What we had here were 11 crystals that contain molybdenum, and for each of them we calculated the density and formation energy with PBE, using Quantum ESPRESSO.

```
crystal,structure,density (g/cm³),formation energy (eV/atom)
NbMo3,Cu3Au type,9.5,0.4256
Cu3Mo,P-6m2,9.1,0.1995
MoC,WC type,8.6,-0.1942
RuMo5N6,P-3m1,9.2,-0.2385
TaMo3Si4Ge4,I4mm,8.2,-0.2705
WMo2N3,C2/m,11.4,-0.3488
HfMoS5,I4mm,2.9,-0.4718
TaMoN2,P6_3/mmc,12.1,-0.6620
HfMo3N4,P2/m,10.3,-0.6622
CsLiMoO4,I-4,3.4,-2.1973
Li2TiMoO6,P4/mmm,3.7,-2.2372
```

Of all the crystals, TaMoN2 had the highest density, 12.1 g/cm³, and HfMoS5 had the lowest density, 2.9 g/cm³. The densities and formation energies in the table did not line up in any clear way. Averaged over the 4 crystals that contain nitrogen, the density came to 10.8 g/cm³, and over the rest to 6.5 g/cm³.